# Crystals of space group R3m: calculated density and formation energy

Table 1 lists the density and formation energy of 16 crystals of space group R3m. I calculated all values with SevenNet-0+D3(BJ) in SevenNet.

<table>
<tr><th>crystal</th><th>density (g/cm³)</th><th>formation energy (eV/atom)</th></tr>
<tr><td>HgSnSe2</td><td>6.740</td><td>-0.20</td></tr>
<tr><td>InSb3Te4Se2</td><td>6.525</td><td>-0.25</td></tr>
<tr><td>InGaZnO4</td><td>6.238</td><td>-1.74</td></tr>
<tr><td>ScSb3Te4Se2</td><td>6.210</td><td>-0.51</td></tr>
<tr><td>NaBiAsBr</td><td>5.763</td><td>-0.77</td></tr>
<tr><td>GaInTeSe</td><td>5.538</td><td>-0.36</td></tr>
<tr><td>ScInO3</td><td>5.305</td><td>-2.61</td></tr>
<tr><td>ZnSnSe2</td><td>5.274</td><td>-0.42</td></tr>
<tr><td>In2AsP</td><td>5.196</td><td>-0.17</td></tr>
<tr><td>Mg2Zn3Cd2O7</td><td>5.193</td><td>-1.67</td></tr>
<tr><td>GaSbAs2</td><td>5.177</td><td>-0.01</td></tr>
<tr><td>AlGa2InSbAs3</td><td>5.126</td><td>-0.22</td></tr>
<tr><td>AlGaIn2As4</td><td>5.087</td><td>-0.25</td></tr>
<tr><td>AlIn4P5</td><td>4.369</td><td>-0.24</td></tr>
<tr><td>Al4GaSb2P3</td><td>3.678</td><td>-0.30</td></tr>
<tr><td>Al4TeSeS2</td><td>3.283</td><td>-0.64</td></tr>
</table>

Of the crystals in the table, HgSnSe2 has the highest density, 6.740 g/cm³, and Al4TeSeS2 has the lowest, 3.283 g/cm³. The density and the formation energy show no consistent relation across these crystals.

Calculations of this kind do not show whether all of these crystals can be made, and some of them exist only on paper.